**Computed volume per atom, lattice parameter c, band gap and density for crystals with the wurtzite structure**

Calculated values of volume per atom, lattice parameter c, band gap and density for 9 crystals with the wurtzite structure are given below. All runs used PBE+D4 in CP2K.

```
crystal  volume per atom (Å³)   c (Å)  band gap (eV)  density (g/cm³)
AuSe                   25.031  7.1542          0.000            9.153
GaBi                   32.229  7.3960          0.000            7.180
InN                    15.922  5.7736          0.000            6.718
InP                    25.768  6.8493          0.607            4.698
CdTe                   34.897  7.5742          0.725            5.710
AlSb                   29.125  7.1494          1.032            4.240
BP                     11.360  5.2459          1.039            3.054
GaP                    20.212  6.3384          1.380            4.136
AlP                    20.277  6.3245          2.069            2.373
```

Crystals with a larger volume per atom mostly had a larger lattice parameter c as well. Against this tendency, the lattice parameter c of InP (6.8493 Å) was smaller than that of AuSe (7.1542 Å), even though InP had the larger volume per atom (25.768 Å³ against 25.031 Å³). Band gaps from PBE+D4 are usually smaller than measured ones.